We calculated the maximum shift of a host atom, defect formation energy and outward shift of the neighbours of 8 chlorine vacancies in crystals that contain chlorine with PET-OMat-S, using UPET 0.3.1. The table shows the results.

<table>
<tr><th>crystal</th><th>crystal structure</th><th>defect</th><th>max. shift of a host atom (Å)</th><th>defect formation energy (eV)</th><th>mean outward shift of neighbours (Å)</th></tr>
<tr><td>Sr3AsCl3</td><td>Pm-3m</td><td>Cl vacancy, cell of 27 atoms</td><td>0.1</td><td>4.543</td><td>0.07</td></tr>
<tr><td>Li6VCl8</td><td>Fm-3m</td><td>Cl vacancy (5-fold site), cell of 29 atoms</td><td>0.1</td><td>4.220</td><td>0.04</td></tr>
<tr><td>NaCl</td><td>rock salt</td><td>Cl vacancy, cell of 53 atoms</td><td>0.3</td><td>3.788</td><td>0.26</td></tr>
<tr><td>NaAgCl2</td><td>P2/m</td><td>Cl vacancy (site 3 of 4), cell of 23 atoms</td><td>1.0</td><td>2.757</td><td>-0.46</td></tr>
<tr><td>RbNiCl3</td><td>P6_3/mmc</td><td>Cl vacancy, cell of 29 atoms</td><td>0.2</td><td>1.957</td><td>0.14</td></tr>
<tr><td>Ni3Sn2PCl</td><td>R3m</td><td>Cl vacancy, cell of 27 atoms</td><td>0.3</td><td>1.255</td><td>-0.10</td></tr>
<tr><td>Rb4FeSbCl12</td><td>P4/mmm</td><td>Cl vacancy (site 2 of 4), cell of 35 atoms</td><td>0.7</td><td>1.172</td><td>-0.22</td></tr>
<tr><td>AgCl</td><td>rock salt</td><td>Cl vacancy, cell of 31 atoms</td><td>0.8</td><td>0.450</td><td>-0.77</td></tr>
</table>

Crystals with a larger maximum shift of a host atom mostly have a smaller outward shift of the neighbours. An exception is the Cl vacancy in NaCl, whose maximum shift of a host atom of 0.3 Å is larger than that of the Cl vacancy in Li6VCl8 (0.1 Å), while its outward shift of the neighbours, 0.26 Å, is larger than that of the Cl vacancy in Li6VCl8, 0.04 Å.